For 8 crystals that contain silicon, the table gives the densities of states near the Fermi level as BLYP calculations in SIESTA 5.4.2 yield them. The crystal structures rest on a relaxation with PBE, carried out before the present calculations. Unlike the other columns, the mean atomic mass needs no calculation, since the formula fixes it.

```
crystal            mean atomic mass (u)  DOS within 0.2 eV of the Fermi level (states/eV per atom)
Co2NiSi6 (Immm)                    38.3                                                       0.22
Pt2SiGe (P2_1/m)                  122.7                                                       0.26
TiSi2 (Cmcm)                       34.7                                                       0.27
LaAu2Si2 (I4/mmm)                 117.8                                                       0.28
CaAu2Si2 (I4/mmm)                  98.0                                                       0.28
Ti2NbSi6 (C222)                    39.7                                                       0.32
Ni2SiGe (P2_1)                     54.5                                                       0.38
TiVSi4 (Amm2)                      35.2                                                       0.51
```

Across the table, the mean atomic mass and the density of states near the Fermi level appear unrelated. The mean atomic mass hardly separates TiSi2 from TiVSi4, at 34.7 u and 35.2 u, while the density of states near the Fermi level does, at 0.27 states/eV per atom and 0.51 states/eV per atom. Averaged over the 3 crystals that contain titanium, the density of states near the Fermi level comes to 0.37 states/eV per atom, compared with 0.28 states/eV per atom for the rest.